The minimum direct gap and density of 11 crystals that contain cadmium follow, all computed in SIESTA 5.4.2 with WC.

```
crystal      structure  minimum direct gap (eV)  density (g/cm³)
Zn5CdO6           P3m1                     0.24              6.0
Cd2HgTe3         I-4m2                     0.34              6.6
ZnCd5Te6            R3                     0.80              5.8
CdS        zinc blende                     1.17              4.9
MgCd2SeS2        I-4m2                     1.42              4.3
MgCd5S6             Cm                     1.46              4.4
Mg5Cd3Te8         P222                     1.77              4.6
MgZnCdS3          P3m1                     1.79              3.7
ZnCdGe2O6           R3                     1.88              6.5
MgCdS2             R3m                     1.92              3.5
MgCdS2            P3m1                     2.03              3.5
```

The crystals Cd2HgTe3 and ZnCdGe2O6 have nearly the same density, 6.6 g/cm³ and 6.5 g/cm³, but clearly different minimum direct gaps, 0.34 eV and 1.88 eV. Sorting by density roughly reverses the order by minimum direct gap: the higher the density, the smaller the minimum direct gap, on the whole.

Exceptions exist, among them ZnCdGe2O6 and MgCd2SeS2. The density of ZnCdGe2O6 is higher (6.5 g/cm³ versus 4.3 g/cm³), while its minimum direct gap is larger (1.88 eV versus 1.42 eV). The 6 crystals that contain magnesium have a mean density of 4.0 g/cm³, the rest 6.0 g/cm³.